### Calculated change in volume per atom, distance to the site's neighbours, substitution energy and maximum gap near the Fermi level of point defects in crystals that contain indium

Calculations with r2SCAN in the unnamed plane-wave code provided the change in volume per atom, distance to the site's neighbours, substitution energy and maximum gap near the Fermi level of 12 point defects in crystals that contain indium, which are summarized in the table below.

| crystal | crystal structure | defect | change in volume (%) | mean distance to neighbours (Å) | substitution energy (eV) | max. gap near the Fermi level (eV) |
|---|---|---|---|---|---|---|
| GaInCuAgSe4 | I-4 | Pb-doped, cell of 32 atoms | 5.235 | 2.907 | 1.259 | 0.441 |
| InAgS2 | Fdd2 | Pb-doped, −1% biaxial strain in the (110) plane, cell of 32 atoms | 2.959 | 2.811 | 1.109 | 1.018 |
| Mg2InAgTe4 | I-42m | Ga-doped, cell of 32 atoms | -1.273 | 2.652 | 0.213 | 1.651 |
| Al3In5As4P4 | Cm | Cd-doped, cell of 32 atoms | -0.311 | 2.591 | 0.964 | 0.992 |
| In5AgSe4S4 | P-42m | P-doped, cell of 28 atoms | -1.138 | 2.463 | 1.729 | 0.303 |
| In6AsP5 | C222 | Ga-doped, cell of 24 atoms | -1.904 | 2.426 | -0.103 | 0.890 |
| Ba2In2O5 | Ima2 | Pb-doped, cell of 36 atoms | 2.115 | 2.288 | 2.376 | 0.746 |
| ScAlIn2O6 | R3 | Sn-doped, cell of 40 atoms | 3.422 | 2.090 | 5.280 | 2.946 |
| BaIn2O4 | P2_1/m | Ga-doped, cell of 28 atoms | -1.990 | 2.076 | -0.049 | 2.771 |
| GaIn3O6 | R3 | Si-doped, cell of 40 atoms | -1.419 | 1.857 | -1.135 | 1.885 |
| Mg2InSbN4 | Pmn2_1 | As-doped, cell of 32 atoms | -2.088 | 1.822 | -0.513 | 1.694 |
| InBO3 | R-3c | Si-doped, cell of 40 atoms | 2.805 | 1.598 | 2.630 | 3.002 |

At the upper end of the substitution energy column stands Sn-doped ScAlIn2O6 with 5.280 eV. At the lower end stands Si-doped GaIn3O6 with -1.135 eV. When the crystals are compared pairwise, the one with the larger change in volume per atom mostly has the higher substitution energy too. Not every pair follows the rule. For Pb-doped GaInCuAgSe4 the change in volume per atom is 5.235 % and for Si-doped InBO3 it is 2.805 %, yet the substitution energy of Pb-doped GaInCuAgSe4 (1.259 eV) is lower than that of Si-doped InBO3 (2.630 eV).

The defects are neutral, and their energies refer to atoms exchanged with the pure elements.